For 7 crystals of space group P-43m, the band gap and effective electron mass below were computed with mBJ using VASP 6.6.1. Structures: relaxed with r2SCAN before these calculations.

```
crystal   band gap (eV)  electron mass (mₑ)
In4SbP3           0.783                0.09
Y2Mg3P4           2.025                0.51
Ga3InSb4          0.504                0.04
In4Sb3P           0.374                0.03
AlCuF4            1.805                0.68
Ga3AlAs4          1.753                0.11
Y2Mg3As4          1.849                0.50
```

In most pairs of crystals, the one with the larger effective electron mass also has the larger band gap. AlCuF4 goes against this: its effective electron mass is larger than that of Y2Mg3P4 (0.68 mₑ against 0.51 mₑ), yet its band gap is smaller (1.805 eV against 2.025 eV).

Mean band gap: 0.554 eV for the 3 crystals that contain indium, 1.858 eV for the rest. At the extremes of band gap stand Y2Mg3P4 with 2.025 eV and In4Sb3P with 0.374 eV.